Crystals of space group Cm: minimum direct gap and mean nearest-neighbour distance

For 9 crystals of space group Cm, minimum direct gap and mean nearest-neighbour distance were computed at the PBE level using Quantum ESPRESSO 7.5 and are summarized in the table. The mean atomic masses listed are formula-based values, not calculation results.

\begin{tabular}{lrrr}
\hline
crystal & minimum direct gap (eV) & mean nearest-neighbour distance (Å) & mean atomic mass (u) \\
\hline
NbVO5 & 2.039 & 1.770 & 32.0 \\
ScAl3N4 & 3.686 & 1.925 & 22.7 \\
ZrTiPb2O6 & 2.871 & 2.024 & 64.9 \\
Bi3SbPClO4 & 1.032 & 2.347 & 87.9 \\
Al3Ga2As3P2 & 1.520 & 2.418 & 50.7 \\
Sc2TiSiO7 & 4.084 & 1.788 & 25.3 \\
CdPbS2 & 1.414 & 2.807 & 95.9 \\
ScAlO3 & 4.157 & 1.900 & 24.0 \\
Ga4B3P7 & 0.715 & 2.113 & 37.7 \\
\hline
\end{tabular}

In most cases the minimum direct gap is smaller where the mean atomic mass is higher. For ZrTiPb2O6 and Ga4B3P7 the trend does not hold: ZrTiPb2O6 has the higher mean atomic mass (64.9 u, 37.7 u for Ga4B3P7), and its minimum direct gap of 2.871 eV is larger than the 0.715 eV of Ga4B3P7. For the subset of 3 crystals that contain scandium, the mean minimum direct gap is 3.976 eV. For the remaining crystals it is 1.599 eV.

Whether each of these crystals can be made is not addressed by calculations of this kind, and some exist only in computation.